# Calculated density of states near the Fermi level and substitution energy for point defects in crystals that contain molybdenum

Each of the 8 point defects in crystals that contain molybdenum in the table was calculated with PBEsol in VASP 6.6.1, and the columns give the density of states near the Fermi level and substitution energy that came out.

```
crystal  crystal structure                                                              defect  DOS within 0.4 eV of the Fermi level (states/eV per atom)  substitution energy (eV)
WMoSi4                Imma                                          Ge-doped, cell of 36 atoms                                                       0.13                     0.706
NiMoP                P-62m                                          Cu-doped, cell of 27 atoms                                                       0.66                     1.114
MoC                WC type                                          Mn-doped, cell of 36 atoms                                                       0.22                     0.913
TaMo3N4              P-3m1                                          Cr-doped, cell of 32 atoms                                                       0.39                     0.083
RhMo                  R-3m  Pt-doped, −1% biaxial strain in the (0001) plane, cell of 32 atoms                                                       0.94                    -0.281
Ru7Mo                 Cmm2                                          Pb-doped, cell of 32 atoms                                                       0.81                     2.088
NbMoB4              P6/mmm                                          Ta-doped, cell of 24 atoms                                                       0.38                     0.230
MoB2                  R-3m                                           O-doped, cell of 24 atoms                                                       0.32                     1.129
```

The substitution energy does not follow the density of states near the Fermi level in any clear way across these crystals. In the substitution energy column the two ends are Pb-doped Ru7Mo and Pt-doped RhMo: Pb-doped Ru7Mo has the highest substitution energy with 2.088 eV, and Pt-doped RhMo the lowest substitution energy with -0.281 eV.

All defects here carry no charge. Their energies are given for atoms exchanged with the pure elements.